For 12 point defects in crystals that contain zirconium, the substitution energy, distance to the site's neighbours and change in volume per atom were computed with MACE 0.3.16 using MACE-MPA-0. The values are collected in the table below.

| crystal | crystal structure | defect | substitution energy (eV) | mean distance to neighbours (Å) | change in volume (%) |
|---|---|---|---|---|---|
| ZrZnNi4 | F-43m | Ti-doped, cell of 24 atoms | 0.657 | 2.796 | -1.576 |
| Zr2HfTiSi4 | Pm | Mn-doped, cell of 32 atoms | 2.065 | 2.659 | -1.269 |
| Zr2Rh2BiSb | R3m | Sn-doped, cell of 24 atoms | -0.449 | 2.759 | -0.541 |
| Zr10Al3Sb3 | P-62m | Ge-doped, cell of 32 atoms | -1.011 | 3.029 | -0.427 |
| Ca2ZrHfS6 | R3 | P-doped, cell of 30 atoms | 2.091 | 2.744 | 0.260 |
| ZrHf3N4 | Pm-3m | O-doped, cell of 32 atoms | -1.219 | 2.375 | 0.421 |
| ZrO2 | P4_2/nmc | Sn-doped, cell of 48 atoms | 5.294 | 2.047 | 0.738 |
| Zr3Co2Ni2Si5 | Pmm2 | Ru-doped, cell of 24 atoms | 0.091 | 2.569 | 1.356 |
| ZrCo2Si2 | I4/mmm | Bi-doped, cell of 25 atoms | 4.433 | 3.011 | 1.817 |
| ZrHfTi2N4 | P2/m | Pb-doped, cell of 32 atoms | 7.120 | 2.405 | 2.705 |
| Ba4Zr3O10 | I4/mmm | P-doped, cell of 34 atoms | 5.336 | 2.596 | 2.987 |
| Zr4Pt3RuSi4 | Pm | Bi-doped, cell of 24 atoms | 2.627 | 2.858 | 3.568 |

No clear relation between distance to the site's neighbours and substitution energy emerges from this table. Similar as they are in distance to the site's neighbours (2.375 Å for O-doped ZrHf3N4, 2.405 Å for Pb-doped ZrHfTi2N4), these two crystals are far apart in substitution energy (-1.219 eV and 7.120 eV). The distance to the site's neighbours ranges from 2.047 Å for Sn-doped ZrO2 to 3.029 Å for Ge-doped Zr10Al3Sb3.

The defects are neutral, and their energies refer to atoms exchanged with the pure elements.